**Computed band gap, volume per atom, density and transverse speed of sound of selected crystals of three elements**

Table contents: band gap, volume per atom, density and transverse speed of sound of 18 crystals of three elements, from PBE+D3(BJ) calculations performed with VASP.

| crystal | structure | band gap (eV) | volume per atom (Å³) | density (g/cm³) | transverse speed of sound (km/s) |
|---|---|---|---|---|---|
| B2PN | Cm | 0.00 | 9.6 | 2.89 | 6.2 |
| Sb4Te3Se3 | P2/m | 0.00 | 28.9 | 6.37 | 2.0 |
| Y2Te2S | R-3m | 0.15 | 28.9 | 5.35 | 2.0 |
| SrCaH4 | P4/nmm | 0.42 | 14.5 | 2.51 | 3.4 |
| ZnHgS2 | P3m1 | 0.45 | 22.5 | 6.09 | 1.8 |
| GaAlSb2 | P-4m2 | 0.45 | 29.0 | 4.87 | 2.5 |
| CuAgS | Cmcm | 0.51 | 17.5 | 6.45 | 1.6 |
| ZnSiN2 | R3m | 0.69 | 10.5 | 4.80 | 4.4 |
| Al2SbAs | P-4m2 | 0.71 | 25.8 | 4.03 | 2.9 |
| Al4Sb3As | P-43m | 0.79 | 27.5 | 4.14 | 2.8 |
| Hg3SeS2 | C2 | 0.88 | 24.5 | 8.40 | 1.3 |
| BeSnS2 | Cm | 1.30 | 19.7 | 4.05 | 2.1 |
| Al4As3P | Cm | 1.40 | 22.1 | 3.42 | 3.5 |
| Al3As2P | I-4m2 | 1.43 | 21.9 | 3.31 | 3.6 |
| Sr3MgO4 | Pm-3m | 2.02 | 15.7 | 4.65 | 3.7 |
| KNbCl6 | F-43m | 2.06 | 29.5 | 2.43 | 1.4 |
| YAlO3 | P3m1 | 2.84 | 12.0 | 4.52 | 3.0 |
| KMgF3 | cubic perovskite | 7.18 | 12.9 | 3.10 | 3.9 |

The data show a general trend of volume per atom falling with increasing transverse speed of sound. Compared with CuAgS, Al2SbAs has a higher transverse speed of sound (2.9 km/s against 1.6 km/s), while its volume per atom is larger (25.8 Å³ against 17.5 Å³). Another exception concerns GaAlSb2 and Hg3SeS2. Although GaAlSb2 has the higher transverse speed of sound of the two (2.5 km/s against 1.3 km/s), the volume per atom of GaAlSb2 is larger (29.0 Å³ against 24.5 Å³). Averaged over the 3 crystals that contain phosphorus, the transverse speed of sound is 4.4 km/s. The other crystals average 2.6 km/s. The highest transverse speed of sound is found for B2PN, the lowest transverse speed of sound for Hg3SeS2.